For 9 point defects in crystals that contain oxygen, the maximum atomic spin moment and maximum gap near the Fermi level shown below come from calculations with PBEsol+U, run in SIESTA. These values rest on structures that had already been relaxed with a different method, PBE.

| crystal | crystal structure | defect | max. spin moment of an atom (μB) | max. gap near the Fermi level (eV) |
|---|---|---|---|---|
| Ba2MnO3 | C2/c | Mn vacancy, cell of 23 atoms | 4.382 | 0.6 |
| BaSrTi2O6 | P4mm | P-doped, cell of 40 atoms | 0.621 | 1.2 |
| NiO | R-3m | O vacancy, cell of 27 atoms | 1.644 | 1.9 |
| NbFeO4 | I-4m2 | Mn-doped, cell of 48 atoms | 4.099 | 1.3 |
| MnNiO3 | R-3 | 25% Mg | 3.205 | 0.8 |
| ZrTiO4 | Pmn2_1 | V-doped, cell of 24 atoms | 0.965 | 1.4 |
| VCrO4 | Cmcm | 25% Mo | 3.034 | 1.2 |
| NaSr2LaTi4O12 | P-42m | Ti vacancy, cell of 39 atoms | 0.417 | 2.3 |
| ZnGeO3 | R-3 | 12.5% Cr | 2.407 | 1.6 |

The Ti vacancy in NaSr2LaTi4O12 tops the list for maximum gap near the Fermi level with 2.3 eV, while the Mn vacancy in Ba2MnO3 comes last with 0.6 eV. Where the maximum atomic spin moment is larger, the maximum gap near the Fermi level is mostly smaller. The tendency has exceptions, among them ZnGeO3 with 12.5% Cr and P-doped BaSrTi2O6. Although the maximum atomic spin moment of ZnGeO3 with 12.5% Cr is larger, at 2.407 μB against 0.621 μB, its maximum gap near the Fermi level is larger: 1.6 eV against 1.2 eV.